**Calculated band gap, mean nearest-neighbour distance and density of crystals of space group Amm2**

We calculated the band gap, mean nearest-neighbour distance and density of 9 crystals of space group Amm2. The calculations used PBE and were run in Quantum ESPRESSO 7.5. The mean atomic mass column is not computed. It is fixed by the chemical formula. Band gaps from PBE are usually smaller than measured ones. Volumes from PBE are usually slightly larger than measured ones. As a result, densities come out slightly too low.

```
crystal       band gap (eV)  mean nearest-neighbour distance (Å)  mean atomic mass (u)  density (g/cm³)
Zr3Ta3Sb4             0.000                                2.881                130.36           10.095
Al3GaSb2As2           0.396                                2.559                 68.00            4.223
Au2PbBiP              0.000                                2.543                168.22            9.680
AlGa3Bi2P2            0.000                                2.524                 89.51            5.609
CaZn3Se4              1.284                                2.516                 69.01            4.143
Ga2In2AsP3            0.386                                2.466                 67.12            4.582
Ba2CaZrHf2O9          3.537                                2.200                 60.46            6.822
Ba2CaZr3O9            3.339                                2.194                 48.83            5.442
Ta2WCN2               0.000                                2.071                 97.63           14.096
```

The band gap and the mean atomic mass tend to move in opposite directions. A larger band gap usually comes with a lower mean atomic mass. CaZn3Se4 and Ga2In2AsP3 break the tendency. With 1.284 eV, CaZn3Se4 has a larger band gap than Ga2In2AsP3, which has 0.386 eV. Yet the mean atomic mass of CaZn3Se4, 69.01 u, is higher than that of Ga2In2AsP3, 67.12 u. Of the crystals in the table, 3 contain calcium. They average 2.720 eV in band gap. The remaining crystals average 0.130 eV.